Results for crystals of space group P-6: density of states near the Fermi level and formation energy

We report the calculated density of states near the Fermi level and formation energy of 18 crystals of space group P-6. All values come from r2SCAN runs in GPAW 26.7.0.

\begin{tabular}{lrr}
\hline
crystal & DOS within 0.2 eV of the Fermi level (states/eV per atom) & formation energy (eV/atom) \\
\hline
TlPd6BBi & 0.341 & -0.190 \\
AlPd6BBi & 0.291 & -0.388 \\
Pt6Si2Pb & 0.187 & -0.440 \\
Nb3Co3Si2Ge & 0.623 & -0.527 \\
Hf6FeTeS & 0.605 & -0.528 \\
Pt6Si2Ge & 0.190 & -0.561 \\
Pd6SiGe2 & 0.204 & -0.572 \\
Ti6FeTeS & 0.896 & -0.586 \\
Ti3Co3SiGe2 & 0.690 & -0.613 \\
Pd6Si2Ge & 0.203 & -0.637 \\
Zr6FeTeS & 0.764 & -0.661 \\
NbMo2N3 & 0.751 & -0.684 \\
Ti3Co3Si2Ge & 0.672 & -0.687 \\
Hf3Co3Si2Ge & 0.614 & -0.695 \\
Ta2WN3 & 0.365 & -0.889 \\
NbV2N3 & 0.263 & -1.207 \\
Ta2NbN3 & 0.094 & -1.355 \\
Zr2NbN3 & 0.601 & -1.521 \\
\hline
\end{tabular}

At the extremes of density of states near the Fermi level lie Ti6FeTeS, with 0.896 states/eV per atom, and Ta2NbN3, with 0.094 states/eV per atom. Knowing the formation energy of a crystal in this table says little about its density of states near the Fermi level.